This table covers 6 crystals of four elements. The columns give density and elastic constant C33, calculated with PBEsol in GPAW.

| crystal | density (g/cm³) | C33 (GPa) |
|---|---|---|
| CdHg2Te2S (P3m1) | 7.108 | 76.0 |
| Cs2GaInSe4 (I-42m) | 5.087 | 82.5 |
| ZnAlGaSe4 (I-4) | 4.805 | 67.8 |
| Zn3CdSe3S (R3m) | 5.248 | 111.4 |
| CsRbSnF6 (P3m1) | 4.611 | 29.7 |
| Cs2TaNbO6 (P4/mmm) | 7.672 | 368.6 |

Sorted by density, the crystals show a mostly rising elastic constant C33. A crystal with a higher density usually has a higher elastic constant C33. CdHg2Te2S does not follow this. Its density is higher than that of Cs2GaInSe4, 7.108 g/cm³ against 5.087 g/cm³. Yet its elastic constant C33 is lower: 76.0 GPa against 82.5 GPa. Of the crystals in the table, 3 contain selenium. Mean density of this group: 5.047 g/cm³. Mean density of the others: 6.464 g/cm³.

Limitation: the calculations do not establish that each crystal can be made. Some are purely hypothetical.